I calculated the electron affinity and band gap of 10 films with (010) faces with PBEsol in VASP, and the table below lists the results.

| crystal | crystal structure | film | electron affinity (eV) | band gap (eV) |
|---|---|---|---|---|
| CaF2(010) | Pnma | 5.3 Å | 1.56 | 6.905 |
| CaLiN(010) | Pnma | 7.3 Å | 2.29 | 0.754 |
| Al2GaN3(010) | Imm2 | 9.4 Å | 3.47 | 2.219 |
| AlInP2(010) | Cm | 10.0 Å | 3.93 | 1.547 |
| AlGa2As3(010) | Cm | 12.1 Å | 4.19 | 0.858 |
| Ga3AsP2(010) | Cm | 17.5 Å | 4.23 | 0.893 |
| Ge5Te4S(010) | Cm | 6.1 Å | 4.32 | 0.440 |
| MgZnCdO3(010) | Cm | 10.0 Å | 4.45 | 1.260 |
| InTe(010) | C2/m | 8.9 Å | 4.47 | 0.521 |
| In2CuAuO4(010) | C2/m | 6.6 Å | 4.52 | 0.249 |

In2CuAuO4(010) has the largest electron affinity in the table (4.52 eV), and CaF2(010) has the smallest electron affinity (1.56 eV). The electron affinity and the band gap tend to move in opposite directions in this table, although a few rows break the pattern. I note MgZnCdO3(010) as an exception. Against CaLiN(010), it has the larger electron affinity (4.45 eV against 2.29 eV), while its band gap is larger (1.260 eV against 0.754 eV).